Calculations with PET-OMAD-S in UPET 0.3.1 gave the minimum optical phonon frequency, formation energy, Young's modulus and elastic constant C11 shown here. The table contains 14 crystals that contain tin.

| crystal | structure | min. optical phonon at Γ (cm⁻¹) | formation energy (eV/atom) | Young's modulus (GPa) | C11 (GPa) |
|---|---|---|---|---|---|
| ZrSn5N8 | F-43m | 104 | -0.2062 | 242.5 | 277.97 |
| Nb5Sn3 | I4/mcm | 83 | -0.1288 | 206.1 | 298.68 |
| V2Sn | I4/mmm | 180 | -0.0849 | 177.7 | 218.57 |
| LuPd2Sn | Heusler | 75 | -0.8949 | 86.1 | 142.81 |
| Si7Sn3 | R3m | 33 | 0.1249 | 81.2 | 115.25 |
| SiSn | wurtzite | 47 | 0.1411 | 75.1 | 97.18 |
| ZnSnAs2 | I-42d | 58 | -0.1480 | 74.8 | 82.15 |
| CuAuSn2 | R3 | 52 | -0.1321 | 69.8 | 110.02 |
| Au2SnBi | P-6m2 | 55 | -0.1155 | 55.1 | 104.61 |
| YGaSn | P-62m | 43 | -0.5949 | 53.7 | 84.27 |
| LiAgPtSn | F-43m | 127 | -0.4302 | 50.8 | 108.12 |
| PdSn2 | fluorite | 130 | -0.4417 | 40.7 | 115.76 |
| Sn3P4 | P6_3/m | -107 | 0.2510 | 38.7 | 56.45 |
| GeSnS4 | I-4 | 76 | -0.3313 | 24.9 | 30.67 |

The Young's modulus mostly rises with the elastic constant C11. Crystals with a higher elastic constant C11 usually show a higher Young's modulus. PdSn2 and SiSn go against this tendency. PdSn2 has the higher elastic constant C11 of the two (115.76 GPa against 97.18 GPa). Yet its Young's modulus is lower (40.7 GPa against 75.1 GPa). In this table, a negative phonon frequency stands for an imaginary one. Such a mode indicates that the structure is unstable as given.